## Calculated gap between filled and empty levels and defect formation energy of point defects in crystals that contain sulfur

The following table summarises gap between filled and empty levels and defect formation energy for 10 point defects in crystals that contain sulfur. The values were computed in GPAW 26.7.0 at the PBE level.

```
crystal	crystal structure	defect	gap between filled and empty levels (eV)	defect formation energy (eV)
Co3Sn2S2	R-3m	Co vacancy, cell of 27 atoms	0.00	0.5
Sn4Pb2Se3S3	Pm	Sn vacancy (site 4 of 4), cell of 23 atoms	0.00	1.0
PbS	rock salt	S-on-Pb antisite, cell of 32 atoms	0.00	1.8
GeSn2Te2S	P3m1	Te-on-Ge antisite, cell of 24 atoms	0.00	1.3
SiGeS4	I-4	Si interstitial, cell of 31 atoms	1.13	1.9
Mg2SeS	R-3m	Mg vacancy, cell of 27 atoms	0.00	4.2
GaInCu2S4	I-4	In-on-Cu antisite (site 1 of 2), cell of 32 atoms	0.00	2.2
In2CuAgS4	I-4	Ag-on-Cu antisite, cell of 32 atoms	0.10	0.3
LiGaS2	R3m	Ga interstitial, cell of 29 atoms	0.00	1.3
Mg4TeSeS2	P3m1	Mg vacancy (next to 3 S and 1 Te), cell of 31 atoms	0.00	4.6
```

Values of the defect formation energy range from 0.3 eV for the Ag-on-Cu antisite in In2CuAgS4 to 4.6 eV for the Mg vacancy in Mg4TeSeS2. For the crystals listed, the gap between filled and empty levels shows no clear dependence on the defect formation energy. Defect energies are given for neutral defects, with atoms exchanged with the pure elements.